Effective electron mass, density and volume per atom across crystals of space group C2

We now look at 12 crystals of space group C2. Their effective electron mass, density and volume per atom, as given below, come from r2SCAN calculations carried out in VASP 6.6.1.

| crystal | electron mass (mₑ) | density (g/cm³) | volume per atom (Å³) |
|---|---|---|---|
| Si3Ge3N8 | 0.37 | 4.7 | 10.393 |
| Sc6AlGaN8 | 0.34 | 4.6 | 10.859 |
| LuInSi2O7 | 0.46 | 5.6 | 12.312 |
| Ge3Sn3N8 | 0.14 | 6.2 | 13.039 |
| CaMgHN | 1.33 | 2.5 | 13.129 |
| LaYSi2O7 | 0.60 | 4.4 | 13.741 |
| Si2GePbO8 | 0.82 | 4.3 | 14.944 |
| K2GePbO4 | 1.24 | 5.0 | 17.606 |
| Ti2SnO6 | 1.87 | 3.2 | 17.727 |
| SiGeS2O2 | 0.75 | 2.8 | 19.230 |
| AlGa3In6P10 | 0.12 | 4.4 | 23.528 |
| In2Ag2TeSe3 | 0.06 | 5.7 | 29.481 |

Crystals with a larger effective electron mass mostly have a lower density, although this is a tendency rather than a strict rule. An exception appears with LuInSi2O7 and AlGa3In6P10. The density of LuInSi2O7 is higher (5.6 g/cm³, against 4.4 g/cm³ for AlGa3In6P10), even though LuInSi2O7 has the larger effective electron mass (0.46 mₑ, against 0.12 mₑ). The highest density in the table belongs to Ge3Sn3N8 (6.2 g/cm³). The lowest density belongs to CaMgHN (2.5 g/cm³). The 3 crystals that contain indium have a mean density of 5.2 g/cm³, while the others have a mean of 4.2 g/cm³.